The table below lists the calculated density, formation energy and mean nearest-neighbour distance of 18 crystals that contain zirconium, obtained with PET-OMat-S in UPET.

| crystal | structure | density (g/cm³) | formation energy (eV/atom) | mean nearest-neighbour distance (Å) |
|---|---|---|---|---|
| Zr3HfTi2N6 | Cm | 7.7 | −1.7693 | 2.20 |
| ZrTi2N3 | C2/c | 6.0 | −1.7450 | 2.14 |
| ZrTi2N3 | Cmmm | 6.0 | −1.7346 | 2.15 |
| ZrHf5N8 | R-3m | 9.7 | −1.6994 | 2.12 |
| Zr3HfC3N | R3m | 8.2 | −1.1981 | 2.31 |
| ZrTiAs2 | P-6m2 | 6.3 | −1.0191 | 2.63 |
| ZrHfSe4 | R-3m | 7.3 | −1.0037 | 2.69 |
| ZrTiSi2 | Pmn2_1 | 5.0 | −0.8390 | 2.54 |
| ZrVMoN3 | Imm2 | 7.2 | −0.8183 | 1.97 |
| Zr3AlC2 | P6_3/mmc | 5.6 | −0.7999 | 2.42 |
| Zr3MoSi4 | Pm | 6.0 | −0.7329 | 2.58 |
| ZrTaSi2 | P2_1/m | 8.3 | −0.6818 | 2.56 |
| ZrTiNi2Si4 | Pm | 5.5 | −0.5652 | 2.45 |
| ZrHf3Si4Ge4 | C222 | 8.3 | −0.4699 | 2.69 |
| ZrHfTi2Si4Ge4 | P2 | 6.5 | −0.4635 | 2.62 |
| ZrHfV2H8 | R-3m | 6.8 | −0.3416 | 1.88 |
| ZrVNi4 | C2/m | 8.0 | −0.2840 | 2.49 |
| ZrSi5Ge2C4 | Pmm2 | 4.0 | 0.1401 | 2.05 |

Of all entries, ZrSi5Ge2C4 shows the highest formation energy (0.1401 eV/atom), while Zr3HfTi2N6 shows the lowest (−1.7693 eV/atom). No clear connection between formation energy and density can be read from these values.